# Surface energy and mean nearest-neighbour distance in a set of films with (110) faces

UPET 0.3.1 was used with PET-OMat-S for all entries. The table holds surface energy and mean nearest-neighbour distance. It covers 11 films with (110) faces.

| crystal | crystal structure | film | surface energy (J/m²) | mean nearest-neighbour distance (Å) |
|---|---|---|---|---|
| AlN(110) | rock salt | 5.7 Å | 2.89 | 1.91 |
| TiN(110) | rock salt | 7.5 Å | 2.67 | 2.03 |
| ScN(110) | rock salt | 6.3 Å | 2.45 | 2.08 |
| ZrN(110) | rock salt | 8.1 Å | 2.27 | 2.19 |
| MnFeNi(110) | I4mm | 6.9 Å | 2.31 | 2.44 |
| GaAs(110) | zinc blende | 10.1 Å | 0.55 | 2.48 |
| FeRu2Pb(110) | Heusler | 8.8 Å | 1.37 | 2.59 |
| Mn2AlGa(110) | Pmmm | 10.9 Å | 1.41 | 2.61 |
| CdSnAs2(110) | I-42d | 6.5 Å | 0.46 | 2.64 |
| TiNbRu2(110) | P4/mmm | 6.6 Å | 2.28 | 2.66 |
| TiAg(110) | P4/nmm | 4.1 Å | 1.43 | 2.75 |

The mean nearest-neighbour distance and the surface energy tend to move in opposite directions. A larger mean nearest-neighbour distance usually comes with a lower surface energy. TiNbRu2(110) and GaAs(110) break this trend. TiNbRu2(110) has the larger mean nearest-neighbour distance of the two, 2.66 Å against 2.48 Å. Yet its surface energy is higher: 2.28 J/m² against 0.55 J/m². The same kind of exception appears with TiAg(110) and FeRu2Pb(110). TiAg(110) has the larger mean nearest-neighbour distance of the two. It has 2.75 Å, and FeRu2Pb(110) has 2.59 Å. The surface energy of TiAg(110) is nonetheless higher. TiAg(110) has 1.43 J/m², and FeRu2Pb(110) has 1.37 J/m². Among these crystals, AlN(110) has the highest surface energy. CdSnAs2(110) has the lowest one.